Crystals that contain silicon: formation energy, volume per atom and density

Listed: 14 crystals that contain silicon, with their formation energy, volume per atom and density from PBEsol calculations in VASP 6.6.1. The column of mean atomic mass is derived from the formula alone.

| crystal | structure | mean atomic mass (u) | formation energy (eV/atom) | volume per atom (Å³) | density (g/cm³) |
|---|---|---|---|---|---|
| LaCuSi | P6_3/mmc | 76.85 | -0.62 | 20.74 | 6.153 |
| YTiSi | P4/nmm | 54.95 | -0.71 | 19.95 | 4.574 |
| Si14GeC | P-42m | 29.86 | 0.08 | 18.69 | 2.653 |
| Ca2Au3PdSi4 | C222 | 88.98 | -0.63 | 18.14 | 8.145 |
| ZrHfSi4 | C2/m | 63.68 | -0.71 | 16.11 | 6.562 |
| Zr3Cu3PdSi2 | P-62m | 69.66 | -0.63 | 15.64 | 7.397 |
| ZrTiSi4 | C2/m | 41.91 | -0.69 | 15.17 | 4.587 |
| HfTi3Si4 | Pm | 54.30 | -0.85 | 15.10 | 5.973 |
| ZrCoMoSi2 | I-4m2 | 60.46 | -0.49 | 14.87 | 6.749 |
| CoPdSi4 | I4_1/amd | 46.28 | -0.46 | 13.99 | 5.493 |
| TiWSiC | R3m | 67.95 | -0.41 | 12.82 | 8.802 |
| TiNiSi | P-62m | 44.88 | -0.87 | 12.79 | 5.826 |
| Co2Ni3RuSi3 | Amm2 | 53.25 | -0.51 | 11.17 | 7.914 |
| Co3Ni4Si4 | P3m1 | 47.63 | -0.50 | 11.02 | 7.174 |

TiWSiC has the highest density in the table, 8.802 g/cm³, and Si14GeC the lowest, 2.653 g/cm³. The mean atomic mass tends to be higher where the density is higher. Co2Ni3RuSi3 and LaCuSi go against this. Co2Ni3RuSi3 has the higher density (7.914 g/cm³ against 6.153 g/cm³), yet its mean atomic mass is lower: 53.25 u against 76.85 u. Although the atoms of LaCuSi are heavier than those of Co2Ni3RuSi3, LaCuSi is less dense. Its volume per atom is 20.74 Å³, compared with 11.17 Å³ for Co2Ni3RuSi3, and this difference more than compensates for the greater mass. Another exception follows from the values. Density: TiNiSi 5.826 g/cm³, YTiSi 4.574 g/cm³. Mean atomic mass: TiNiSi 44.88 u, YTiSi 54.95 u. Thus TiNiSi has the higher density of the two, while its mean atomic mass is lower. Density is mean atomic mass over volume per atom. For YTiSi the denominator is 19.95 Å³, for TiNiSi it is 12.79 Å³, and this difference outweighs the heavier atoms of YTiSi. Hence YTiSi is less dense than TiNiSi.